# Table of minimum direct gaps for crystals of three elements

The table lists minimum direct gaps for 17 crystals of three elements, calculated with PBE0 in VASP 6.6.1. The crystal structures were relaxed beforehand with PBE. Unlike the other quantities, the mean atomic mass requires no calculation of the crystal. It is fixed by the formula.

| crystal | structure | mean atomic mass (u) | minimum direct gap (eV) |
|---|---|---|---|
| MgZnTe2 | P3m1 | 86.2 | 2.76 |
| SiSnSe4 | P2 | 77.1 | 2.58 |
| NaBiS2 | R-3m | 74.0 | 2.93 |
| HfGeO4 | Cmmm | 52.5 | 3.90 |
| HfGeO4 | P-4m2 | 52.5 | 3.15 |
| SrSnO3 | Pnma | 50.9 | 3.92 |
| HfTiO4 | I-4m2 | 48.4 | 4.65 |
| GaCuO2 | P6_3/mmc | 41.3 | 4.27 |
| Sc2InN3 | I4/mmm | 41.1 | 2.40 |
| AlInO3 | R3c | 38.0 | 4.59 |
| CuScO2 | P6_3/mmc | 35.1 | 4.51 |
| MgZn2O3 | P6_3mc | 33.8 | 3.70 |
| ScGaO3 | R3c | 32.5 | 6.03 |
| Si3Ge3N8 | P-6 | 29.6 | 5.19 |
| Mg2ZrO4 | spinel | 29.1 | 7.02 |
| Si3GeO8 | C2/m | 23.7 | 6.33 |
| Mg3P2O8 | P2_1/c | 20.2 | 7.70 |

- Of all entries, Mg3P2O8 has the largest minimum direct gap, 7.70 eV, and Sc2InN3 the smallest, 2.40 eV.
- In general, where the mean atomic mass is higher, the minimum direct gap is smaller.
- Compare HfTiO4 (mean atomic mass 48.4 u, minimum direct gap 4.65 eV) with MgZn2O3 (mean atomic mass 33.8 u, minimum direct gap 3.70 eV). Here the crystal with the higher mean atomic mass has the larger minimum direct gap.
- HfGeO4 (Cmmm) and Sc2InN3 also run counter to the tendency. Of the two, HfGeO4 (Cmmm) has the higher mean atomic mass (52.5 u versus 41.1 u), while its minimum direct gap is larger (3.90 eV versus 2.40 eV).